### Calculation record: volume per atom and formation energy of crystals that contain cobalt

Listed below are 13 crystals that contain cobalt with their volume per atom and formation energy, calculated in UPET at the PET-OMat-S level.

```
crystal               volume per atom (Å³)  formation energy (eV/atom)
Hf5CoSn3 (P6_3/mcm)                   20.6                       −0.40
CoNi2Cu6Pt3 (Pmm2)                    12.6                       −0.05
CoNiCu2 (Pmm2)                        11.3                        0.10
CoRu2Sn (Heusler)                     14.8                        0.16
CoNiSi2 (Pmn2_1)                      11.9                       −0.51
CoNiSi (Pnma)                         10.8                       −0.49
FeCo3 (Fm-3m)                         11.2                        0.03
Co3Ni (Cu3Au type)                    10.8                        0.00
Co3Cu (Cmmm)                          11.1                        0.12
TaNbCo6 (P4/mmm)                      12.1                       −0.20
Fe7CoNi5Pt (P4mm)                     11.5                       −0.05
Fe5Co2Pd3 (P4/mmm)                    12.9                       −0.03
Al2Co (antifluorite)                  15.1                       −0.30
```

In this set, the formation energy does not follow the volume per atom in any clear way. A similar volume per atom does not imply a similar formation energy: CoNiSi2 has 11.9 Å³ and −0.51 eV/atom, TaNbCo6 has 12.1 Å³ and −0.20 eV/atom. Averaged over the 6 crystals that contain nickel, the volume per atom is 11.5 Å³. For the remaining crystals it is 14.0 Å³.